For 14 crystals with the rock-salt structure that contain selenium, the lattice parameter a and formation energy were calculated with MACE-MPA-0 using MACE 0.3.16, and the results are given below.

\begin{tabular}{lrr}
\hline
crystal & a (Å) & formation energy (eV/atom) \\
\hline
EuSe & 6.1224 & -2.0679 \\
BaSe & 6.6692 & -2.0537 \\
LaSe & 6.1007 & -2.0124 \\
TbSe & 5.7825 & -1.7845 \\
MgSe & 5.5003 & -1.2459 \\
PbSe & 6.2293 & -0.5763 \\
CdSe & 5.7422 & -0.4893 \\
InSe & 5.9610 & -0.4477 \\
SnSe & 6.0457 & -0.4368 \\
AlSe & 5.4554 & -0.4342 \\
ZnSe & 5.3585 & -0.4322 \\
GeSe & 5.6621 & -0.2198 \\
CuSe & 5.1540 & -0.0643 \\
AsSe & 5.6021 & 0.1097 \\
\hline
\end{tabular}

The formation energy ranges from −2.0679 eV/atom for EuSe to 0.1097 eV/atom for AsSe. Crystals with a higher formation energy mostly have a smaller lattice parameter a, though not without exception.

Compare SnSe and MgSe: the formation energy is −0.4368 eV/atom for SnSe and −1.2459 eV/atom for MgSe, yet the lattice parameter a of SnSe, 6.0457 Å, is larger than that of MgSe, 5.5003 Å. AsSe and ZnSe also break the tendency: AsSe has the higher formation energy, 0.1097 eV/atom compared with −0.4322 eV/atom, while its lattice parameter a of 5.6021 Å is larger than the 5.3585 Å of ZnSe. Down one group, with everything else unchanged, the formation energy falls throughout: GeSe −0.2198 eV/atom, SnSe −0.4368 eV/atom, PbSe −0.5763 eV/atom.